**Calculated band gap and mean nearest-neighbour distance of crystals of space group C2/m**

For 8 crystals of space group C2/m, the table gives the band gap and mean nearest-neighbour distance as obtained from optB88-vdW calculations carried out with SIESTA. The mean atomic mass is simply obtained from the formula, whereas the other values come from the calculations.

| crystal | mean atomic mass (u) | band gap (eV) | mean nearest-neighbour distance (Å) |
|---|---|---|---|
| Mg3As2 | 44.55 | 0.9 | 2.6900 |
| TaNb4As5 | 92.72 | 0.0 | 2.6379 |
| TaNb4P5 | 70.74 | 0.0 | 2.4948 |
| Ta5VC6 | 85.65 | 0.0 | 2.2051 |
| TaNb4N5 | 62.26 | 0.0 | 2.1778 |
| FePS3 | 36.60 | 0.2 | 2.1568 |
| Li5TaO5 | 26.88 | 3.7 | 1.9927 |
| In2Si2O7 | 36.16 | 2.5 | 1.7418 |

Of the crystals listed, Mg3As2 has the largest mean nearest-neighbour distance, 2.6900 Å, and In2Si2O7 the smallest, 1.7418 Å. The mean atomic mass and the mean nearest-neighbour distance go roughly hand in hand: a higher mean atomic mass usually comes with a larger mean nearest-neighbour distance. The trend does not hold for Ta5VC6 and Mg3As2. With 85.65 u, Ta5VC6 has the higher mean atomic mass (against 44.55 u for Mg3As2), but its mean nearest-neighbour distance is smaller: 2.2051 Å against 2.6900 Å. Only one element differs between the members of the series TaNb4N5 2.1778 Å, TaNb4P5 2.4948 Å, TaNb4As5 2.6379 Å, moving down a group, and the mean nearest-neighbour distance increases throughout.